The table below gives the net spin moment per atom, work function and mean nearest-neighbour distance of 6 films with (10-10) faces, as calculated with LDA in VASP.

```json
[
  {"crystal": "SmTe(10-10)", "crystal structure": "NiAs type", "film": "3.8 Å", "net moment per atom (μB)": 3.0, "work function (eV)": 3.634, "mean nearest-neighbour distance (Å)": 3.07},
  {"crystal": "CrSb(10-10)", "crystal structure": "NiAs type", "film": "6.7 Å", "net moment per atom (μB)": 1.3, "work function (eV)": 4.901, "mean nearest-neighbour distance (Å)": 2.63},
  {"crystal": "CoPd(10-10)", "crystal structure": "P-3m1", "film": "6.8 Å", "net moment per atom (μB)": 1.0, "work function (eV)": 5.390, "mean nearest-neighbour distance (Å)": 2.43},
  {"crystal": "NiPt(10-10)", "crystal structure": "R-3m", "film": "4.6 Å", "net moment per atom (μB)": 0.5, "work function (eV)": 5.663, "mean nearest-neighbour distance (Å)": 2.44},
  {"crystal": "CoRu3(10-10)", "crystal structure": "–", "film": "9 Å, Co at the surface", "net moment per atom (μB)": 0.3, "work function (eV)": 5.256, "mean nearest-neighbour distance (Å)": 2.51},
  {"crystal": "RbFeMo2O8(10-10)", "crystal structure": "P-3m1", "film": "14.6 Å", "net moment per atom (μB)": 0.2, "work function (eV)": 5.167, "mean nearest-neighbour distance (Å)": 1.82}
]
```

As a rule, the net spin moment per atom and the mean nearest-neighbour distance rise together in this table, although individual crystals may depart from this. Compare CoPd(10-10) and CoRu3(10-10): the net spin moment per atom is larger for CoPd(10-10) (1.0 μB against 0.3 μB), whereas the mean nearest-neighbour distance of CoPd(10-10) is smaller (2.43 Å against 2.51 Å). This does not follow the tendency. Of the crystals in the table, SmTe(10-10) has the largest mean nearest-neighbour distance, at 3.07 Å, and RbFeMo2O8(10-10) the smallest, at 1.82 Å.